For 8 sheets that contain sulfur, the table gives the electron affinity and minimum direct gap. These are calculated values, obtained with LDA in CP2K.

| crystal | form | electron affinity (eV) | minimum direct gap (eV) |
|---|---|---|---|
| Ti2SeS3 | single layer | 6.0 | 0.3 |
| Bi4Te3S3 | 2 layers | 5.2 | 0.4 |
| Zr3Se4S2 | single layer | 5.4 | 0.6 |
| Sc2TeSeS | single layer | 4.9 | 1.2 |
| ZrS2 | 5 layers | 5.7 | 1.4 |
| GaSBr | single layer | 5.1 | 1.5 |
| MoS2 | turned 180°, S over a hollow | 4.2 | 1.8 |
| AlS | single layer | 3.6 | 3.0 |

In most of the table, the minimum direct gap falls as the electron affinity rises, so that a larger electron affinity tends to come with a smaller minimum direct gap. ZrS2 and Bi4Te3S3 go against this. Although ZrS2 has the larger electron affinity of the two (5.7 eV and 5.2 eV), its minimum direct gap of 1.4 eV is larger than the 0.4 eV of Bi4Te3S3. The mean minimum direct gap is 0.7 eV for the 3 crystals that contain selenium and 1.6 eV for all the others.